### Calculated band gap and ionisation energy of films with (001) faces

For 12 films with (001) faces, I calculated the band gap and ionisation energy with PBEsol, using Quantum ESPRESSO. The values are collected below.

| crystal | crystal structure | film | band gap (eV) | ionisation energy (eV) |
|---|---|---|---|---|
| NaBr(001) | rock salt | 14.8 Å | 4.17 | 6.4 |
| NaVO3(001) | C2/c | 11.1 Å | 3.00 | 6.9 |
| CaTe(001) | rock salt | 12.6 Å | 1.55 | 4.7 |
| NaCl(001) | rock salt | 14.0 Å | 5.01 | 6.7 |
| LiScO2(001) | P4_12_12 | 8.2 Å | 3.44 | 5.1 |
| WPbO4(001) | I4_1/a | 6.0 Å | 3.47 | 7.2 |
| YN(001) | – | 7 Å, Y at the surface | 0.23 | 3.2 |
| PbF2(001) | P4_12_12 | 10.0 Å | 3.84 | 6.3 |
| TiCu4S4(001) | I-42m | 20.9 Å | 0.93 | 5.6 |
| GaN(001) | – | 8 Å, Ga at the surface | 0.31 | 4.7 |
| ScTaO4(001) | C2/m | 13.0 Å | 3.53 | 6.8 |
| TiSiO4(001) | P2/c | 8.9 Å | 1.70 | 6.0 |

Crystals with a higher ionisation energy tend to have a larger band gap as well, although the trend is not strict. This does not hold for NaVO3(001) and PbF2(001). Although the ionisation energy of NaVO3(001) is higher (6.9 eV compared with 6.3 eV), its band gap is smaller (3.00 eV compared with 3.84 eV). The band gap ranges from 0.23 eV for YN(001) to 5.01 eV for NaCl(001). A mean band gap of 4.06 eV is found for the 3 crystals that contain sodium, compared with 2.11 eV for the remainder.